The table below lists the minimum optical phonon frequency and effective electron mass of 17 crystals that contain gallium, all calculated at the r2SCAN+D3(BJ) level with the unnamed plane-wave code.

```
crystal            min. optical phonon at Γ (cm⁻¹)  electron mass (mₑ)
GaPSe2S2 (C2)                                 63.9               0.710
GaS (P6_3/mmc)                                22.4               0.558
GaInCu2O4 (P-3m1)                             43.1               0.486
ScGaAu2S4 (P-3m1)                             20.4               0.365
Sc3ZnGaCdO8 (R3m)                            114.5               0.342
YSc2GaN4 (I4/mmm)                           −168.4               0.335
Ga3InTe4 (P3m1)                               17.0               0.326
Al3Ga2InP6 (P31m)                             87.8               0.314
Al2GaInN4 (P-42m)                            160.1               0.227
AlGa2In3P6 (P31m)                             67.4               0.173
MgGa2Se4 (R-3m)                               35.9               0.142
GaIn3Se3S (P3m1)                              17.7               0.137
Ga3InSe4 (P3m1)                               18.4               0.137
GaInSe2 (R3m)                                 48.9               0.128
Ga2InN3 (I-4m2)                              124.6               0.115
GaBAsN (P-6m2)                                32.7               0.108
AlGaInAs3 (Imm2)                              61.3               0.075
```

No evident connection between the effective electron mass and the minimum optical phonon frequency emerges from these values. The extremes of effective electron mass are found in GaPSe2S2 (0.710 mₑ) and AlGaInAs3 (0.075 mₑ). For the other crystals the mean effective electron mass is 0.224 mₑ, while for the 4 that contain sulfur it is 0.443 mₑ.

As is customary, imaginary phonon frequencies appear in the table as negative numbers. Any such value indicates that the structure in question is not stable as it stands.